## Calculated formation energy and effective hole mass for crystals of space group C2/m that contain nitrogen

We consider 8 crystals of space group C2/m that contain nitrogen. Their formation energy and effective hole mass were calculated with CP2K 2026.2 at the LDA level and are listed below.

| crystal | formation energy (eV/atom) | hole mass (mₑ) |
|---|---|---|
| Bi4BrNO4 | −0.791 | 0.84 |
| SiGe4SnN8 | −0.459 | 0.80 |
| ScInN2 | −1.179 | 0.71 |
| Y6ScInN8 | −1.904 | 0.54 |
| Y2Sc3InN6 | −1.881 | 0.51 |
| Y2ScGaN4 | −1.664 | 0.50 |
| Y5InN6 | −1.800 | 0.46 |
| Sc6AlInN8 | −1.949 | 0.34 |

SiGe4SnN8 shows the highest formation energy in the table (−0.459 eV/atom), while the lowest belongs to Sc6AlInN8 (−1.949 eV/atom). As the formation energy increases, the effective hole mass mostly increases too.

An exception is Y2ScGaN4. Its formation energy of −1.664 eV/atom exceeds the −1.904 eV/atom of Y6ScInN8, but its effective hole mass, 0.50 mₑ, is smaller than that of Y6ScInN8, 0.54 mₑ. The 5 crystals that contain indium have a mean formation energy of −1.743 eV/atom, while the others have one of −0.971 eV/atom.